### Maximum zone-centre phonon frequency without LO shift and mean nearest-neighbour distance for crystals of space group P3m1

The maximum zone-centre phonon frequency without LO shift and mean nearest-neighbour distance below were calculated for 10 crystals of space group P3m1 with PBE, using VASP.

```
crystal   max. phonon at Γ, no LO shift (cm⁻¹)  mean nearest-neighbour distance (Å)
NbMoCN                                   638.0                                 2.21
In2AsN                                   484.0                                 2.32
CdPbTeSe                                 155.7                                 2.85
Sc2InBN4                                1201.3                                 1.92
ZnCdTeSe                                 192.2                                 2.59
MgMnO2                                   498.8                                 2.01
In3P2N                                   472.4                                 2.38
MgCo2O3                                  533.7                                 1.97
HfTiCN                                   704.8                                 2.24
MgCd2Se3                                 279.2                                 2.64
```

Maximum zone-centre phonon frequency without LO shift ranges from 155.7 cm⁻¹ for CdPbTeSe to 1201.3 cm⁻¹ for Sc2InBN4. Crystals with a larger mean nearest-neighbour distance mostly have a lower maximum zone-centre phonon frequency without LO shift. Against this tendency, the mean nearest-neighbour distance of HfTiCN exceeds that of MgMnO2 (2.24 Å against 2.01 Å), while its maximum zone-centre phonon frequency without LO shift is higher: 704.8 cm⁻¹ against 498.8 cm⁻¹. The 3 entries that contain selenium average 209.0 cm⁻¹ in maximum zone-centre phonon frequency without LO shift, against 647.6 cm⁻¹ for all other entries.